**Table: volume per atom, band gap and density, crystals that contain oxygen**

Calculated volume per atom, band gap and density for 9 crystals that contain oxygen (LDA, CP2K). Mean atomic mass comes straight from the formula, not from the calculations.

| crystal | structure | volume per atom (Å³) | band gap (eV) | mean atomic mass (u) | density (g/cm³) |
|---|---|---|---|---|---|
| CrO2 | P4_2/mnm | 9.04 | 0.0 | 28 | 5.144 |
| Y2VPO8 | I-4m2 | 12.15 | 3.0 | 32 | 4.416 |
| ZrTiO4 | P-4m2 | 10.06 | 2.3 | 34 | 5.587 |
| SiSn3O8 | Cmmm | 10.61 | 1.5 | 43 | 6.679 |
| ZnIn2GeO6 | P-6m2 | 11.68 | 0.0 | 46 | 6.591 |
| ScIn3Cu4O8 | C2/m | 13.16 | 0.7 | 48 | 6.087 |
| AgSbO3 | R-3 | 13.35 | 0.0 | 56 | 6.906 |
| ZnCdSn2O4 | Imm2 | 15.97 | 0.8 | 60 | 6.228 |
| ZrSnPb2O6 | I4mm | 13.60 | 2.1 | 72 | 8.798 |

The mean atomic mass broadly follows the density: a higher density usually comes with a higher mean atomic mass. Compare SiSn3O8 with ScIn3Cu4O8: SiSn3O8 has the higher density (6.679 g/cm³ against 6.087 g/cm³) but the lower mean atomic mass (43 u against 48 u). Density is mean atomic mass over volume per atom. The atoms of ScIn3Cu4O8 are heavier than those of SiSn3O8, but they occupy 13.16 Å³ each against 10.61 Å³, and that is why ScIn3Cu4O8 comes out less dense. Range of density: from 4.416 g/cm³ for Y2VPO8 up to 8.798 g/cm³ for ZrSnPb2O6. For the 3 entries that contain tin, the mean density comes to 7.235 g/cm³, against 5.788 g/cm³ for the others.